Point defects in crystals that contain antimony: defect formation energy and gap between filled and empty levels

The table lists defect formation energy and gap between filled and empty levels for 10 point defects in crystals that contain antimony, calculated with PBE in VASP.

| crystal | crystal structure | defect | defect formation energy (eV) | gap between filled and empty levels (eV) |
|---|---|---|---|---|
| KNaSb2O6 | R3 | Na-on-K antisite, cell of 40 atoms | 0.051 | 2.5 |
| Al2SbAs | Cm | As-on-Sb antisite (site 3 of 3), cell of 24 atoms | -0.702 | 0.7 |
| BiSb3Te3Se3 | – | Se-on-Te antisite (site 3 of 3), sheet, cell of 20 atoms | -0.162 | 0.5 |
| GaAlSb2 | R3m | Al-on-Ga antisite, cell of 28 atoms | -0.020 | 0.3 |
| AlInSbAs | Pmm2 | As-on-In antisite, cell of 32 atoms | 1.204 | 0.2 |
| AlGaSbAs | Pmm2 | Ga-on-Al antisite, cell of 32 atoms | 0.134 | 0.1 |
| GaSb | zinc blende | Ga vacancy, cell of 31 atoms | 2.186 | 0.0 |
| Al4SbAsP2 | Cm | P vacancy (site 2 of 2), cell of 31 atoms | 3.887 | 0.0 |
| RuSb2 | Pnnm | Sb interstitial, cell of 25 atoms | 4.555 | 0.0 |
| Sb2As2Te3Se3 | – | As-on-Se antisite (next to 1 Sb), sheet, cell of 30 atoms | 1.132 | 0.0 |

In most pairs of crystals, the one with the larger gap between filled and empty levels has the lower defect formation energy. The Na-on-K antisite in KNaSb2O6 and the Se-on-Te antisite in BiSb3Te3Se3 break the pattern. Gap between filled and empty levels: 2.5 eV for the Na-on-K antisite in KNaSb2O6, 0.5 eV for the Se-on-Te antisite in BiSb3Te3Se3. Defect formation energy: 0.051 eV for the Na-on-K antisite in KNaSb2O6, -0.162 eV for the Se-on-Te antisite in BiSb3Te3Se3, so the defect formation energy of the Na-on-K antisite in KNaSb2O6 is higher. The defect energies are for neutral defects, with atoms exchanged with the pure elements.